Films with (11-20) faces that contain phosphorus: calculated mean nearest-neighbour distance and band gap

This table summarises the mean nearest-neighbour distance and band gap of 12 films with (11-20) faces that contain phosphorus. Each value comes from an LDA calculation run in the unnamed plane-wave code.

```
crystal            crystal structure                   film  mean nearest-neighbour distance (Å)  band gap (eV)
CaMn2AsP(11-20)                 P3m1                  7.5 Å                               2.3445          0.000
Ga2AsP(11-20)                    R3m                  9.7 Å                               2.3416          0.697
InCuPI(11-20)                    R3m                  6.2 Å                               2.3524          0.698
Al2Ga2As3P(11-20)                R3m                  9.8 Å                               2.3791          0.704
Al2GaP3(11-20)                  P3m1                  9.6 Å                               2.3225          0.878
Ga3AsP2(11-20)                  P3m1                  7.7 Å                               2.3279          0.976
Ga5AsP2N2(11-20)                 R3m                  7.2 Å                               2.0668          0.991
GaAlP2(11-20)                   P3m1                  5.7 Å                               2.3103          1.076
In3AsP2(11-20)                  P3m1                  8.3 Å                               2.5177          1.079
Ga2SbP(11-20)                      –  8 Å, P at the surface                               2.3899          1.181
BP(11-20)                   wurtzite                  6.3 Å                               1.8723          1.232
AlInP2(11-20)                    R3m                  4.0 Å                               2.3501          1.912
```

The band gap ranges from 0.000 eV for CaMn2AsP(11-20) to 1.912 eV for AlInP2(11-20). No clear trend links the band gap to the mean nearest-neighbour distance across this set. Averaged over the 6 crystals that contain arsenic, the band gap is 0.741 eV. The remaining crystals average 1.163 eV.